This entry gives the calculated band gap, density, mean nearest-neighbour distance and formation energy for 8 crystals of space group P2_1/m that contain silver, obtained with PBEsol in the unnamed code.

```json
[
  {"crystal": "AgMo", "band gap (eV)": 0.00, "density (g/cm³)": 10.6, "mean nearest-neighbour distance (Å)": 2.631, "formation energy (eV/atom)": 0.385},
  {"crystal": "NiCu2Ag", "band gap (eV)": 0.00, "density (g/cm³)": 9.7, "mean nearest-neighbour distance (Å)": 2.506, "formation energy (eV/atom)": 0.146},
  {"crystal": "CuAg2Sn", "band gap (eV)": 0.00, "density (g/cm³)": 9.8, "mean nearest-neighbour distance (Å)": 2.740, "formation energy (eV/atom)": 0.001},
  {"crystal": "AlAg", "band gap (eV)": 0.00, "density (g/cm³)": 6.8, "mean nearest-neighbour distance (Å)": 2.670, "formation energy (eV/atom)": -0.092},
  {"crystal": "Ag2CO3", "band gap (eV)": 0.46, "density (g/cm³)": 6.2, "mean nearest-neighbour distance (Å)": 1.587, "formation energy (eV/atom)": -0.767},
  {"crystal": "SrAgBiSe3", "band gap (eV)": 0.85, "density (g/cm³)": 6.7, "mean nearest-neighbour distance (Å)": 2.832, "formation energy (eV/atom)": -0.852},
  {"crystal": "CsAg2BrCl2", "band gap (eV)": 1.93, "density (g/cm³)": 4.6, "mean nearest-neighbour distance (Å)": 2.723, "formation energy (eV/atom)": -0.967},
  {"crystal": "CsAg2ICl2", "band gap (eV)": 2.20, "density (g/cm³)": 4.8, "mean nearest-neighbour distance (Å)": 2.766, "formation energy (eV/atom)": -0.968}
]
```

In most pairs of crystals, the one with the larger band gap has the lower formation energy. The band gaps from PBEsol usually fall below the measured ones.